The table below lists the minimum direct gap, lattice parameter a and formation energy of 10 crystals of space group I4/mmm that contain nitrogen, all calculated with PBE in CP2K 2026.2.

| crystal | minimum direct gap (eV) | a (Å) | formation energy (eV/atom) |
|---|---|---|---|
| Zr2N2O | 1.9 | 4.03 | -2.1673 |
| Sc2AlInN4 | 0.9 | 4.49 | -1.1060 |
| Y2GaN3 | 0.8 | 3.43 | -1.0750 |
| Y2InN3 | 0.8 | 3.45 | -1.0883 |
| Y2AlN3 | 0.7 | 3.40 | -1.3440 |
| Y2Ga3N5 | 0.6 | 3.36 | -0.6344 |
| Sc2GaN3 | 0.5 | 3.16 | -1.2965 |
| Y2Al3N5 | 0.4 | 3.28 | -1.2121 |
| Sc3Ga2N5 | 0.3 | 3.17 | -1.1924 |
| Sc4InN5 | 0.2 | 3.22 | -1.5042 |

- Taken as a whole, the entries with a larger minimum direct gap also show a larger lattice parameter a in most cases.
- The trend does not hold for Sc2GaN3 and Sc4InN5. Although the minimum direct gap of Sc2GaN3 is larger (0.5 eV compared with 0.2 eV), its lattice parameter a of 3.16 Å is smaller than the 3.22 Å of Sc4InN5.
- The series Y2AlN3 3.40 Å, Y2GaN3 3.43 Å, Y2InN3 3.45 Å shows the lattice parameter a increasing steadily as one element moves down its group.